**Calculated volume per atom and net spin moment per atom of crystals of space group P-62m that contain nickel**

Below are the volume per atom and net spin moment per atom of 18 crystals of space group P-62m that contain nickel. None of these numbers comes from experiment. They were all calculated in VASP 6.6.1 at the PBE level.

```
crystal       volume per atom (Å³)  net moment per atom (μB)
LuGa2Ni3                      14.7                       0.0
HfCdNi                        17.3                       0.0
Ni6Cu3Pt3C5                   10.3                       0.0
Ni6Pb5B2                      16.7                       0.0
Mg12NiSi4Ge                   19.3                       0.0
La3Zn12Ni2Cu                  18.0                       0.0
Ba2La3Ni3Si4                  25.0                       0.0
LaMg4Ni                       22.6                       0.0
LaIn2Ni3                      18.4                       0.0
Co2NiIrAs2                    13.2                       0.2
TiCrNi2B2                      9.9                       0.2
HfCrNi2B2                     10.7                       0.2
ZrCrNi2B2                     10.8                       0.2
Ni3Ir9C5                      11.6                       0.2
VNiSi                         12.3                       0.2
CrFeNi2P2                     11.3                       0.5
MnNiP                         11.4                       0.8
Fe9Ni3C5                       9.1                       0.9
```

Which crystal has the largest volume per atom? It is Ba2La3Ni3Si4, at 25.0 Å³. The smallest belongs to Fe9Ni3C5, at 9.1 Å³. Now compare volume per atom and net spin moment per atom. Crystals with a larger volume per atom mostly have a smaller net spin moment per atom. This is a tendency, not a strict rule. The trend does not hold for every pair. Compare Co2NiIrAs2 with Ni6Cu3Pt3C5. The volume per atom of Co2NiIrAs2 is 13.2 Å³, that of Ni6Cu3Pt3C5 is 10.3 Å³. But the net spin moment per atom of Co2NiIrAs2 is larger, at 0.2 μB against 0.0 μB. Ni3Ir9C5 and MnNiP have nearly equal volume per atom, 11.6 Å³ and 11.4 Å³. Yet for Ni3Ir9C5 the net spin moment per atom is 0.2 μB, and for MnNiP it is 0.8 μB. Now follow one group of the periodic table: TiCrNi2B2 9.9 Å³, ZrCrNi2B2 10.8 Å³, HfCrNi2B2 10.7 Å³. Only one element changes, moving down the group. The volume per atom does not rise or fall all the way. Compare two groups. Group one: the 4 crystals that contain lanthanum, with a mean volume per atom of 21.0 Å³. Group two: the rest, with 12.8 Å³.